**Lattice parameter c, mean nearest-neighbour distance and lattice parameter b of crystals of space group P1**

The table below lists the lattice parameter c, mean nearest-neighbour distance and lattice parameter b of 7 crystals of space group P1, all calculated with BEEF-vdW in VASP 6.6.1.

| crystal | c (Å) | mean nearest-neighbour distance (Å) | b (Å) |
|---|---|---|---|
| Ga2CuAgTe2SeS | 7.20 | 2.4711 | 6.121 |
| ZnCu2GeTe2Se2 | 7.20 | 2.5068 | 5.935 |
| Hg2GeSnAsP3 | 7.15 | 2.4731 | 6.018 |
| Ta3VO10 | 6.79 | 1.8467 | 5.573 |
| TaV3O10 | 6.58 | 1.7519 | 5.494 |
| Zr3HfO8 | 5.39 | 2.0899 | 5.240 |
| ZrHf3O8 | 5.36 | 2.0820 | 5.211 |

Among the crystals, 4 contain oxygen. Their mean lattice parameter c is 6.03 Å, whereas that of the others is 7.18 Å. As a rule, though not a strict one, the crystals with a larger lattice parameter c are also those with a larger lattice parameter b. ZnCu2GeTe2Se2 does not fit this tendency: its lattice parameter c is larger than that of Hg2GeSnAsP3 (7.20 Å against 7.15 Å), yet its lattice parameter b is smaller (5.935 Å against 6.018 Å).